Table of minimum direct gap, surface energy and ionisation energy for films that contain sulfur

Here 13 films that contain sulfur are listed with minimum direct gap, surface energy and ionisation energy. These values were calculated in GPAW with PBEsol.

```
crystal           crystal structure    film  minimum direct gap (eV)  surface energy (J/m²)  ionisation energy (eV)
Zn3BeSeS3(11-20)               P3m1   7.5 Å                    2.700                    0.4                     6.0
AgGaS2(110)                   I-42d  16.0 Å                    1.424                    0.5                     5.9
ZnCd2SeS2(100)                 Imm2   4.1 Å                    2.162                    0.3                     5.9
Zn3SeS2(010)                   Imm2  11.6 Å                    1.963                    0.5                     5.8
Li3PS4(100)                   I-42m  11.1 Å                    2.268                    0.5                     5.7
CuBS2(110)                    I-42d   5.3 Å                    1.109                    0.4                     5.7
GaCuS2(110)                   I-42d   5.6 Å                    1.232                    0.5                     5.5
Mg3TeSeS(100)                  Imm2   6.4 Å                    2.104                    0.5                     5.4
PdPtSe2S2(001)               P2_1/c   5.6 Å                    0.790                    0.2                     5.2
Zn2SO(110)                   P4/mmm   7.1 Å                    1.552                    0.0                     5.2
ZnS(10-10)                   P6_3mc   7.7 Å                    0.973                    0.9                     5.1
B2CS(11-20)                     R3m   7.2 Å                    0.854                    1.3                     4.8
Pb4TeSe2S(100)               I4/mmm   9.2 Å                    0.375                    0.3                     4.1
```

Of the crystals in the table, Zn3BeSeS3(11-20) has the largest minimum direct gap, at 2.700 eV. The smallest minimum direct gap belongs to Pb4TeSe2S(100), at 0.375 eV. Where the ionisation energy is higher, the minimum direct gap is usually larger too. Compare AgGaS2(110) with Li3PS4(100). The ionisation energy of AgGaS2(110) is higher: 5.9 eV against 5.7 eV. The minimum direct gap of AgGaS2(110) is smaller: 1.424 eV against 2.268 eV.